### Crystals that contain tellurium: minimum optical phonon frequency, maximum zone-centre phonon frequency without LO shift and formation energy

The table lists the minimum optical phonon frequency, maximum zone-centre phonon frequency without LO shift and formation energy of 21 crystals that contain tellurium, calculated with PET-OMat-S in UPET 0.3.1.

| crystal | structure | min. optical phonon at Γ (cm⁻¹) | max. phonon at Γ, no LO shift (cm⁻¹) | formation energy (eV/atom) |
|---|---|---|---|---|
| Mg3Cd2TeS4 | R3m | 28.89 | 355.46 | -1.01 |
| Ag2SiTe3 | Cmc2_1 | 20.35 | 347.82 | -0.08 |
| FeTeS | Pmn2_1 | 110.29 | 327.89 | -0.27 |
| GaCuTeS | Pm | 40.33 | 315.99 | -0.19 |
| Mg6Te5S | Cm | 39.09 | 313.85 | -0.95 |
| Zn2Hg2TeSeS2 | Pm | 23.65 | 281.03 | -0.38 |
| Sb2TeS2 | I4/mmm | -72.57 | 267.13 | 0.00 |
| ZnSnTeSe | R3m | 16.80 | 219.20 | -0.34 |
| Sc2GeTe4 | I-4m2 | -50.17 | 216.65 | -0.81 |
| MnFeTe2 | P-3m1 | 137.11 | 202.30 | -0.03 |
| Cd2SnTeS2 | Imm2 | -77.01 | 181.97 | -0.38 |
| Ge4TeSe2S | P4/mmm | -136.24 | 178.56 | -0.14 |
| Mg3ZnTe4 | Pm-3m | -47.28 | 174.90 | -0.64 |
| Cd5Te4Se | R3m | 20.94 | 172.14 | -0.48 |
| ZnCd3PbTe4Se | C222 | 18.29 | 160.99 | -0.41 |
| Zn4TeSe3 | Pm-3m | -71.59 | 151.34 | -0.32 |
| Sn2Pb2TeSe3 | Pmmm | -73.81 | 139.25 | -0.45 |
| SnPbTeSe | R3m | 30.02 | 128.79 | -0.42 |
| Cd2Hg2Te3Se | Pmmm | -58.81 | 120.85 | -0.15 |
| ZnPb2TeSe2 | Immm | -70.51 | 117.91 | -0.40 |
| HgPb2Te3 | Immm | -33.95 | 100.16 | -0.25 |

The values show no clear connection between minimum optical phonon frequency and formation energy. For Sb2TeS2 and Sn2Pb2TeSe3, the minimum optical phonon frequency is nearly the same (-72.57 cm⁻¹, -73.81 cm⁻¹), whereas the formation energy is 0.00 eV/atom for Sb2TeS2 and -0.45 eV/atom for Sn2Pb2TeSe3.

Negative entries in the phonon table represent imaginary frequencies, which show that the structure is not stable in the form given.